Computed maximum atomic spin moment and maximum atomic orbital moment for crystals of three elements

The table below lists the maximum atomic spin moment and maximum atomic orbital moment of 8 crystals of three elements, calculated with PBEsol+SOC in VASP. The geometries come from an earlier relaxation with PBEsol. Unlike the other columns, the mean atomic mass is derived from the formula rather than from the calculations.

| crystal | structure | max. spin moment of an atom (μB) | max. orbital moment of an atom (μB) | mean atomic mass (u) |
|---|---|---|---|---|
| MgVO3 | Cmcm | 1.0 | 0.023 | 24.65 |
| Fe4Se3S3 | R32 | 0.6 | 0.033 | 55.65 |
| V2Zn5Al | C222 | 1.8 | 0.029 | 56.97 |
| ZnFeCo2 | Heusler | 2.6 | 0.050 | 59.77 |
| CrBiO3 | R3c | 2.6 | 0.044 | 61.79 |
| YFe2Ge2 | I4/mmm | 0.6 | 0.016 | 69.17 |
| CsMnSb | P4/nmm | 3.7 | 0.046 | 103.20 |
| KGdTe2 | R-3m | 6.7 | 0.078 | 112.89 |

Across the table, the maximum atomic spin moment is usually larger where the maximum atomic orbital moment is larger. Against this tendency, the maximum atomic spin moment of Fe4Se3S3 is smaller than that of MgVO3, 0.6 μB as opposed to 1.0 μB, even though Fe4Se3S3 has the larger maximum atomic orbital moment of the two (0.033 μB as opposed to 0.023 μB).